We ran PET-OMat-S calculations in UPET for 14 crystals that contain indium and report their maximum zone-centre phonon frequency without LO shift, shear modulus and mean nearest-neighbour distance in the following table.

```
crystal         structure  max. phonon at Γ, no LO shift (cm⁻¹)  shear modulus (GPa)  mean nearest-neighbour distance (Å)
Al2In5N7               C2                                651.89                69.04                                2.025
Sc5InN6              C2/m                                606.90               130.06                                2.240
Ga2In3As2N3          Imm2                                480.70                31.40                                2.249
YSc2InN4               Cm                                578.87               102.13                                2.278
Al2In3As2P3            Cm                                405.61                33.65                                2.465
InCuTeS        I2_12_12_1                                258.70                19.66                                2.466
AlGa4InAs6             Cm                                333.70                35.02                                2.499
In4Sb2PN              R3m                                476.77                 8.12                                2.542
Al5In2Sb5P2            Cm                                380.95                27.87                                2.573
Ga4InSb3As2           R3m                                239.75                28.33                                2.590
AlInPt5            P4/mmm                                356.84                51.24                                2.616
In3As2P             I-4m2                                285.66                27.58                                2.637
In4NiPd            P4/mmm                                171.30                26.27                                2.729
InAgAu       half-Heusler                                123.21                 0.59                                2.823
```

In most cases, the crystal with the higher shear modulus also has the higher maximum zone-centre phonon frequency without LO shift. Against the tendency, the maximum zone-centre phonon frequency without LO shift of Ga4InSb3As2 is lower than that of In4Sb2PN (239.75 cm⁻¹ against 476.77 cm⁻¹), even though Ga4InSb3As2 has the higher shear modulus (28.33 GPa against 8.12 GPa).